# Table of minimum direct gaps, crystals that contain germanium

Calculations with PW91 in ABINIT 10.8.3 were carried out for 13 crystals that contain germanium. The table gives the resulting minimum direct gaps. The structures used here are those obtained from a relaxation with PBEsol. The mean atomic mass listed in the table is not a calculated result. It follows directly from the chemical formula.

```
crystal,structure,mean atomic mass (u),minimum direct gap (eV)
SiGe3,P6_3mc,61,0.21
CsTlGe2Cl6,P4/mmm,70,0.61
CsRbGe2Cl6,P4/mmm,58,0.63
Sr2CaGa3Ge3H3,R3,54,0.64
Au2GeO2,C2/c,100,0.94
Hf5GeN8,Pm,77,1.44
Ag2GeO2,C2/c,64,1.48
SiGe,zinc blende,50,1.65
HfTiGe2O6,P4/mmm,47,1.69
Ge2SnO6,C222,40,2.60
SiGeO4,Cmmm,27,3.06
ZrGeO4,I-4m2,38,3.39
Si2GeO6,C222,25,4.75
```

Of the crystals in the table, Si2GeO6 has the largest minimum direct gap (4.75 eV) and SiGe3 the smallest (0.21 eV). In most cases, a crystal with a larger minimum direct gap has a lower mean atomic mass.

Au2GeO2 and SiGe3 run against this tendency. Au2GeO2 has the larger minimum direct gap of the two (0.94 eV against 0.21 eV), yet its mean atomic mass is higher (100 u against 61 u). Of the crystals in the table, 7 contain oxygen. Their mean minimum direct gap is 2.56 eV, while that of the other crystals is 0.86 eV.